Computed work function, mean nearest-neighbour distance and surface energy of films that contain aluminium

The table below lists the work function, mean nearest-neighbour distance and surface energy of 16 films that contain aluminium. I calculated all values with PBE in VASP 6.6.1.

```
crystal         crystal structure    film  work function (eV)  mean nearest-neighbour distance (Å)  surface energy (J/m²)
AlCo2Ni(100)               I4/mmm   7.1 Å                4.49                                2.440                    2.2
TiAlCoNi(110)                P4mm   6.3 Å                4.36                                2.457                    1.6
Al3NiPt(11-20)               P3m1   6.2 Å                4.67                                2.468                    1.5
Al4CuIr(100)                 I422   6.1 Å                4.33                                2.474                    1.5
Al4CuPt(100)                 I422   6.1 Å                4.37                                2.509                    1.3
Al5Ni(100)                   Cmmm   3.9 Å                4.31                                2.539                    1.1
AlAu(010)                  P2_1/m   7.0 Å                4.22                                2.543                    1.0
Al2PtRh(110)               P4/mmm   6.6 Å                4.84                                2.577                    1.2
AlInCu(110)          half-Heusler   4.3 Å                4.22                                2.596                    0.8
AlPd(110)               CsCl type   6.5 Å                4.71                                2.619                    1.2
Al2Cu(100)                   C2/m  13.4 Å                4.24                                2.633                    0.9
Al12Mo(001)                  Im-3  11.4 Å                4.05                                2.704                    1.2
Al7Cu(11-20)                 R-3m   4.3 Å                4.23                                2.713                    1.0
TiAl2(010)                   Cmmm   6.1 Å                4.25                                2.741                    1.6
TaAl(11-20)               WC type   7.3 Å                3.84                                2.772                    2.1
KLaAl8(010)                  C2/m   6.6 Å                3.71                                2.813                    0.8
```

- As a tendency, the mean nearest-neighbour distance falls as the work function rises in this table.
- Al2PtRh(110) and TiAlCoNi(110) go against this: with 4.84 eV against 4.36 eV, Al2PtRh(110) has the larger work function, while its mean nearest-neighbour distance (2.577 Å) is larger than that of TiAlCoNi(110) (2.457 Å).
- The mean nearest-neighbour distance ranges from 2.440 Å for AlCo2Ni(100) to 2.813 Å for KLaAl8(010).